# Density of states near the Fermi level, net spin moment per atom and work function, films that contain silicon

The table below holds density of states near the Fermi level, net spin moment per atom and work function for 6 films that contain silicon. All values were calculated with BLYP using SIESTA. Geometry from a prior relaxation with PBEsol.

| crystal | crystal structure | film | DOS within 0.2 eV of the Fermi level (states/eV per atom) | net moment per atom (μB) | work function (eV) |
|---|---|---|---|---|---|
| NiMoSi(110) | half-Heusler | 9.8 Å | 1.22 | 0.24 | 4.1 |
| VSi2(0001) | P6_422 | 12.6 Å | 0.60 | 0.15 | 3.6 |
| MnCoSi(100) | Pnma | 11.2 Å | 0.69 | 1.21 | 3.4 |
| FeCoSi(110) | – | 8 Å, Fe at the surface | 0.88 | 1.01 | 4.1 |
| MnSi(001) | P2_13 | 4.5 Å | 0.64 | 1.06 | 3.8 |
| Fe3Si(110) | Fm-3m | 7.8 Å | 0.88 | 1.46 | 4.2 |

Range of work function: from 3.4 eV for MnCoSi(100) to 4.2 eV for Fe3Si(110). Where the work function is larger, the density of states near the Fermi level is mostly higher too. Fe3Si(110) and NiMoSi(110) go against the trend. Work function: 4.2 eV and 4.1 eV. Density of states near the Fermi level: 0.88 states/eV per atom and 1.22 states/eV per atom, so the density of states near the Fermi level of Fe3Si(110) is lower.